Calculations with PBEsol in the unnamed code gave the refractive index, volume per atom, formation energy and band gap for 16 crystals of space group P1, which are tabulated below.

```
crystal,long-wavelength refractive index,volume per atom (Å³),formation energy (eV/atom),band gap (eV)
Si3GeO8,1.5,17.6,-2.514,4.928
SiGe3O8,1.5,19.2,-1.907,3.962
GeO2,1.6,19.5,-1.620,3.617
Li2H6SeSO10,1.6,9.9,-1.299,4.082
Si2GeSnO8,1.7,15.4,-2.167,3.185
TiSiGeSnO8,1.7,18.7,-2.206,3.284
Si3GeN4O2,1.9,12.4,-1.452,4.188
SiGe3N4O2,2.0,13.3,-0.897,3.235
CsK3Tl4O4,2.3,24.5,-0.973,1.197
Cs3KTl4O4,2.3,26.7,-0.977,1.335
AlGa3In2N6,2.5,12.4,-0.527,1.321
MgGa2TeSe3,2.7,26.6,-0.673,1.622
Ge3Se4O2,2.9,22.5,-0.588,1.290
GaAg2BSeS3,2.9,18.9,-0.370,1.394
MgGa2Te3Se,3.0,29.8,-0.511,1.489
AlAgSiTe3Se,3.2,28.2,-0.261,1.203
```

The extremes of the band gap were 4.928 eV for Si3GeO8 and 1.197 eV for CsK3Tl4O4. Crystals with a higher refractive index mostly showed a smaller band gap. One deviation concerned MgGa2Te3Se and CsK3Tl4O4. Although MgGa2Te3Se had the higher refractive index, with 3.0 against 2.3, its band gap (1.489 eV) was larger than that of CsK3Tl4O4 (1.197 eV). The trend was likewise not followed by Si3GeN4O2 relative to GeO2. The refractive index was 1.9 for Si3GeN4O2 and 1.6 for GeO2, while the band gap was 4.188 eV for Si3GeN4O2 and 3.617 eV for GeO2, so a higher refractive index was paired with a band gap that was larger.

As is common for PBEsol, the calculated band gaps were expected to fall below measured values.